### A table of computed distance to the site's neighbours, change in volume per atom, substitution energy and maximum atomic spin moment for point defects in crystals that contain gallium

Computed values of the distance to the site's neighbours, change in volume per atom, substitution energy and maximum atomic spin moment are given for 9 point defects in crystals that contain gallium. We used r2SCAN within the unnamed code.

```
crystal    crystal structure                      defect  mean distance to neighbours (Å)  change in volume (%)  substitution energy (eV)  max. spin moment of an atom (μB)
YGaO3                   Pnma   P-doped, cell of 40 atoms                            2.437                   4.1                      8.13                              0.41
GaN                 wurtzite  Te-doped, cell of 36 atoms                            2.259                   3.3                      7.19                              0.18
MgGa2SiN4              I-42m  Cd-doped, cell of 40 atoms                            2.176                   1.9                      3.91                              0.13
GaP                 wurtzite  Ti-doped, cell of 36 atoms                            2.416                   0.8                      0.44                              0.74
ZnGa2S4                P-42m   P-doped, cell of 28 atoms                            2.324                   0.8                      2.02                              0.46
YGa2N3                  P3m1  Zn-doped, cell of 24 atoms                            2.074                   0.5                      2.36                              0.18
GaFe3                  Fm-3m  Ni-doped, cell of 32 atoms                            2.493                  -0.1                      0.33                              2.74
InGaZnO4                 R3m  Li-doped, cell of 49 atoms                            2.048                  -0.3                      3.75                              0.24
AlGa3P4                P-43m  Ni-doped, cell of 32 atoms                            2.267                  -1.0                      1.88                              1.27
```

The change in volume per atom spans from -1.0 % for Ni-doped AlGa3P4 to 4.1 % for P-doped YGaO3. A larger change in volume per atom usually goes with a higher substitution energy in this set. Compare Ti-doped GaP with Li-doped InGaZnO4. The change in volume per atom is larger for Ti-doped GaP (0.8 % against -0.3 %). The substitution energy is lower for Ti-doped GaP (0.44 eV against 3.75 eV).